### Computed formation energy and mean nearest-neighbour distance in crystals of space group Pmmn

For 11 crystals of space group Pmmn I calculated the formation energy and mean nearest-neighbour distance with PET-MAD-S 1.6, using UPET. The results are in the table. Unlike the other columns, the mean atomic mass came from the formula alone.

| crystal | mean atomic mass (u) | formation energy (eV/atom) | mean nearest-neighbour distance (Å) |
|---|---|---|---|
| RbAlF4 | 31 | −3.6710 | 1.9749 |
| ScAlN2 | 25 | −1.7823 | 2.0643 |
| ScGaN2 | 36 | −1.1980 | 2.1240 |
| Ti2SiC | 34 | −0.6925 | 2.1876 |
| ScInN2 | 47 | −1.0708 | 2.2521 |
| Hf2SiC | 99 | −0.7542 | 2.3435 |
| AlCu3 | 54 | −0.2105 | 2.5622 |
| ZrTiNb2Si4 | 55 | −0.4148 | 2.6009 |
| TiNb | 70 | 0.0950 | 2.7269 |
| Au3Pd | 174 | −0.0570 | 2.8496 |
| ZrTi | 70 | 0.0803 | 3.0442 |

In terms of mean nearest-neighbour distance, ZrTi was at the top with 3.0442 Å and RbAlF4 at the bottom with 1.9749 Å. There was a general tendency for a larger mean nearest-neighbour distance to go with a higher formation energy.

ScInN2 and Ti2SiC did not fit this. The mean nearest-neighbour distance of ScInN2 was larger (2.2521 Å against 2.1876 Å), but its formation energy was lower, −1.0708 eV/atom against −0.6925 eV/atom. With only one element replaced by the next one down its group, the mean nearest-neighbour distance went up each time (ScAlN2 2.0643 Å, ScGaN2 2.1240 Å, ScInN2 2.2521 Å).